Calculations with r2SCAN in the unnamed plane-wave code gave the distance to the site's neighbours, substitution energy and change in volume per atom shown here. The table contains 7 mercury-doped crystals that contain phosphorus.

| crystal | crystal structure | defect | mean distance to neighbours (Å) | substitution energy (eV) | change in volume (%) |
|---|---|---|---|---|---|
| CaCuP | P6_3/mmc | Hg-doped, cell of 24 atoms | 2.493 | 1.640 | 3.1 |
| Cu3PSe4 | Pmn2_1 | Hg-doped, cell of 32 atoms | 2.680 | 1.063 | 3.1 |
| ZnSiP2 | I-42d | Hg-doped, cell of 40 atoms | 2.505 | 1.235 | 1.1 |
| Al6GaP7 | Cm | Hg-doped, cell of 42 atoms | 2.521 | 2.826 | 0.9 |
| Ba3Zn2Au2P4 | P-3m1 | Hg-doped, cell of 44 atoms | 2.678 | 0.675 | 0.7 |
| Mg2InPN4 | Pmn2_1 | Hg-doped, cell of 64 atoms | 2.318 | 3.383 | 0.5 |
| In3Sb2P | P3m1 | Hg-doped, cell of 24 atoms | 2.765 | 0.906 | −0.6 |

The distance to the site's neighbours and the substitution energy tend to move in opposite directions. Where the distance to the site's neighbours is larger, the substitution energy is mostly lower. Hg-doped Cu3PSe4 and Hg-doped Ba3Zn2Au2P4 form an exception. The distance to the site's neighbours of Hg-doped Cu3PSe4 is 2.680 Å, against 2.678 Å for Hg-doped Ba3Zn2Au2P4. The substitution energy of Hg-doped Cu3PSe4 is 1.063 eV, which is higher than the 0.675 eV of Hg-doped Ba3Zn2Au2P4.

The defects carry no charge. Atoms are exchanged with the pure elements in the energy calculation.